Here we compare elastic constant C13, elastic constant C11, volume per atom and elastic constant C12 for 11 crystals that contain iron. The values come from calculations with PET-OMat-S, run in UPET 0.3.1.

```
crystal               C13 (GPa)  C11 (GPa)  volume per atom (Å³)  C12 (GPa)
Ba2FeTe3 (P-6)            11.07      36.39                50.265       26.2
MnFe2Pd5Pt2 (P4mm)        43.15      93.62                14.568      -84.1
Fe5Co2Ni2Pt (P4/mmm)     138.76     137.99                11.991      187.6
FeCoPd2 (P4/mmm)         117.18     212.41                13.548      131.1
MgFeCuMo (P4mm)           96.54     216.34                14.392       49.8
Sr2MnFeO6 (P4/mmm)        71.14     234.28                11.813       68.8
FeNi4Pd2Pt (P4mm)        139.16     239.55                12.760      136.9
Zn2Fe3Ni5 (P4/mmm)       140.29     265.72                11.555       69.1
MnFeCo9Pt (P3m1)          67.09     286.45                11.552       92.2
MnFeP (P4/nmm)           106.39     288.39                11.464       68.8
Fe5Ni (P-6m2)             37.25     295.81                10.423       53.2
```

Of all the crystals here, Ba2FeTe3 has the largest volume per atom. Its value is 50.265 Å³. The smallest volume per atom is that of Fe5Ni, 10.423 Å³. There is a tendency here. Crystals with a larger volume per atom mostly show a lower elastic constant C11. One exception is MgFeCuMo compared with Fe5Co2Ni2Pt. The volume per atom of MgFeCuMo is larger (14.392 Å³ against 11.991 Å³). Its elastic constant C11, 216.34 GPa, is still higher than the 137.99 GPa of Fe5Co2Ni2Pt. By volume per atom, MnFe2Pd5Pt2 and MgFeCuMo are almost equal (14.568 Å³ and 14.392 Å³). By elastic constant C11, they are not: 93.62 GPa against 216.34 GPa.